I computed defect formation energy and outward shift of the neighbours for 14 point defects in crystals that contain germanium with rev-vdW-DF2, using VASP. The results are in the table.

```
crystal,crystal structure,defect,defect formation energy (eV),mean outward shift of neighbours (Å)
GeSb2Te2Se2,R3m,"Se-on-Sb antisite (next to 3 Sb and 3 Se), cell of 28 atoms",0.16,0.0
GeBiSbTe4,R3m,"Sb-on-Bi antisite, cell of 28 atoms",0.20,0.0
GeBi2Sb2Te7,P-3m1,"Sb-on-Bi antisite, cell of 36 atoms",0.23,0.0
GeBi3SbTe7,P3m1,"Sb-on-Bi antisite (site 3 of 3), cell of 36 atoms",0.24,0.0
Ge4TeSe2S,Pm,"Te-on-S antisite, cell of 32 atoms",0.67,0.3
GeSb2Se4,–,"Se-on-Ge antisite, sheet, cell of 28 atoms",1.08,0.3
YGe2SbTe5,P3m1,"Te-on-Sb antisite, cell of 36 atoms",1.09,0.1
ScGe2SbTe5,P3m1,"Te-on-Sb antisite, cell of 36 atoms",1.11,0.1
Ge2SnTe2Se,P3m1,"Te-on-Ge antisite (next to 6 Te), cell of 24 atoms",1.43,0.1
Ge2BiSb3Te8,Pm,"Te vacancy (site 6 of 8), cell of 27 atoms",1.50,-0.2
GeSb4Te7,P-3m1,"Te vacancy (site 2 of 4), cell of 35 atoms",1.63,-0.2
Ge2SbAsTe5,P3m1,"Te vacancy (next to 3 Ge and 3 Sb), cell of 35 atoms",1.85,-0.1
GeSb2Te4,R3m,"Te vacancy (next to 3 Ge), cell of 27 atoms",2.06,0.1
Sc2MnGeTe5,P3m1,"Te vacancy (site 3 of 5), cell of 35 atoms",3.21,0.0
```

Of all entries, the Te vacancy in Sc2MnGeTe5 has the highest defect formation energy (3.21 eV) and the Se-on-Sb antisite in GeSb2Te2Se2 the lowest (0.16 eV). Sorting by outward shift of the neighbours gives no clear order in the defect formation energy. All defects here are neutral. Their energies refer to exchange of atoms with the pure elements.